**Exercise: density and mean nearest-neighbour distance for a set of crystals of space group I222**

The density and mean nearest-neighbour distance of 9 crystals of space group I222 appear in the table that follows. They come from calculations with MACE-MPA-0, carried out in MACE 0.3.16. The mean atomic mass is simply worked out from the formula, and so stands apart from the calculated values.

| crystal | density (g/cm³) | mean nearest-neighbour distance (Å) | mean atomic mass (u) |
|---|---|---|---|
| Na4ZnCdS4 | 2.8 | 2.5610 | 39.80 |
| K3Nb2Ag6PS12 | 3.8 | 2.4310 | 56.92 |
| GaInS2 | 4.3 | 2.5747 | 62.17 |
| LiCuAg6O4 | 7.3 | 2.0953 | 65.14 |
| BaAg2SnS4 | 4.8 | 2.5537 | 75.00 |
| Cs4MnCoS4 | 3.9 | 2.7798 | 77.38 |
| GaInSe2 | 5.3 | 2.7092 | 85.62 |
| CaAlGaTe4 | 4.7 | 2.7680 | 92.45 |
| SrAlGaTe4 | 4.8 | 2.7883 | 99.25 |

Crystals with a larger mean nearest-neighbour distance tend, on the whole, to have a higher mean atomic mass as well. Compare Na4ZnCdS4 with LiCuAg6O4: Na4ZnCdS4 has the larger mean nearest-neighbour distance, 2.5610 Å as against 2.0953 Å, and yet its mean atomic mass (39.80 u) is lower than that of LiCuAg6O4 (65.14 u). Na4ZnCdS4 and BaAg2SnS4 have almost the same mean nearest-neighbour distance, 2.5610 Å and 2.5537 Å, but clearly different mean atomic masses: 39.80 u and 75.00 u.